The table below lists the minimum direct gap, electron affinity and surface energy of 18 films that contain tellurium, calculated with PBEsol in the unnamed code.

| crystal | crystal structure | film | minimum direct gap (eV) | electron affinity (eV) | surface energy (J/m²) |
|---|---|---|---|---|---|
| Cs2TeCl6(111) | Fm-3m | 6.0 Å | 2.98 | 3.336 | 0.06 |
| Pb5Te4Se(110) | I4/mmm | 12.8 Å | 0.88 | 3.706 | 0.16 |
| CdHgTeSe(11-20) | R3m | 4.5 Å | 1.48 | 3.863 | 0.18 |
| Ag2SiTe3(010) | Cmc2_1 | 3.8 Å | 1.41 | 3.897 | 0.25 |
| MgZn2Hg2Te5(100) | I-4m2 | 8.9 Å | 1.03 | 4.027 | 0.25 |
| Ge3SnTe2Se2(010) | Cm | 4.1 Å | 0.81 | 3.952 | 0.26 |
| ZnCd2Hg3Te3S3(010) | Cm | 6.5 Å | 0.98 | 4.358 | 0.26 |
| HgZnTe2(110) | I-42d | 6.7 Å | 1.24 | 3.838 | 0.27 |
| MgZnHgTe3(100) | Imm2 | 8.9 Å | 1.32 | 3.921 | 0.27 |
| KAgTe(100) | P4/nmm | 11.8 Å | 0.81 | 2.769 | 0.30 |
| CdPb4Te5(110) | I4/m | 7.1 Å | 0.92 | 3.449 | 0.31 |
| MgZnTe2(110) | I-42d | 20.0 Å | 1.97 | 3.522 | 0.35 |
| Cu2GeTeS2(100) | Imm2 | 3.9 Å | 0.32 | 4.465 | 0.36 |
| Cd4HgTe5(100) | I-4 | 5.1 Å | 1.73 | 3.702 | 0.40 |
| ZnBeTe2(110) | I-42d | 6.2 Å | 1.60 | 4.037 | 0.43 |
| Bi2TeO2(101) | I4/mmm | 7.6 Å | 1.12 | 3.192 | 0.50 |
| MgTe(10-10) | NiAs type | 18.1 Å | 1.42 | 4.499 | 0.51 |
| Zn5Te2S3(100) | C2 | 13.4 Å | 1.20 | 4.257 | 0.75 |

In the present data, the electron affinity gives no reliable indication of the surface energy. The surface energy ranges from 0.06 J/m² for Cs2TeCl6(111) to 0.75 J/m² for Zn5Te2S3(100). Averaged over the 3 crystals that contain sulfur, the surface energy is 0.46 J/m², and over the others 0.30 J/m².